Each row holds one of 12 crystals of three elements, with its Poisson's ratio and minimum optical phonon frequency as calculated by PET-MAD-S 1.6 in UPET.

\begin{tabular}{lrr}
\hline
crystal & Poisson's ratio & min. optical phonon at Γ (cm⁻¹) \\
\hline
TiNbAl6 (P4/mmm) & 0.1705 & 154.95 \\
W2Si3Ge (Amm2) & 0.1708 & 154.02 \\
Hf4CN2 (I-4m2) & 0.1947 & 127.23 \\
KSn3P3 (Pnma) & 0.2184 & 16.65 \\
Hf2SeS (Imm2) & 0.2495 & 109.95 \\
Al3AsP2 (P3m1) & 0.2514 & 80.15 \\
Al7AsP6 (R3m) & 0.2526 & 52.01 \\
Y2In5N7 (R-3m) & 0.2623 & 54.17 \\
Ta3WC4 (R-3m) & 0.2754 & 31.82 \\
HfPtSi2 (Pmc2\_1) & 0.3226 & 49.17 \\
NaAgBr2 (P4/mmm) & 0.3302 & 44.52 \\
Cd3Te2Se (Imm2) & 0.3543 & 31.53 \\
\hline
\end{tabular}

The minimum optical phonon frequency and the Poisson's ratio tend to move in opposite directions: a higher minimum optical phonon frequency usually comes with a lower Poisson's ratio. Compare Y2In5N7 with KSn3P3: Y2In5N7 has a higher minimum optical phonon frequency (54.17 cm⁻¹ against 16.65 cm⁻¹), and still its Poisson's ratio is higher (0.2623 against 0.2184). At 0.3543, the Poisson's ratio of Cd3Te2Se is the highest in the table. TiNbAl6 sits at the other end with 0.1705.